Elemental crystals: elastic constant C12, density of states near the Fermi level, product of resistivity and mean free path and Drude plasma energy

The table below lists the elastic constant C12, density of states near the Fermi level, product of resistivity and mean free path and Drude plasma energy of 8 elemental crystals, calculated with PBEsol in the unnamed code.

```
crystal        C12 (GPa)  DOS within 0.2 eV of the Fermi level (states/eV per atom)  resistivity × mean free path (×10⁻¹⁶ Ω m²)  Drude plasma energy (eV)
Y (P6_3/mmc)        27.7                                                        1.5                                        12.4                      3.62
K (bcc)              3.5                                                        0.7                                        21.8                      4.22
Cu (hcp)           145.4                                                        0.3                                         6.5                      8.76
Au (fcc)           166.1                                                        0.3                                         8.4                      8.93
Ag (P6_3/mmc)      103.2                                                        0.3                                         8.5                      8.94
Ta (bcc)           166.9                                                        1.3                                         4.1                      9.11
Ag (fcc)           106.7                                                        0.3                                         8.3                      9.21
Nb (bcc)           140.5                                                        1.5                                         3.9                      9.38
```

In most cases, the crystal with the larger product of resistivity and mean free path has the lower Drude plasma energy. Compare Ag (P6_3/mmc) and Cu: Ag (P6_3/mmc) has a larger product of resistivity and mean free path, 8.5 ×10⁻¹⁶ Ω m² against 6.5 ×10⁻¹⁶ Ω m², and still its Drude plasma energy of 8.94 eV is higher than the 8.76 eV of Cu. The highest Drude plasma energy belongs to Nb, at 9.38 eV. The lowest belongs to Y, at 3.62 eV.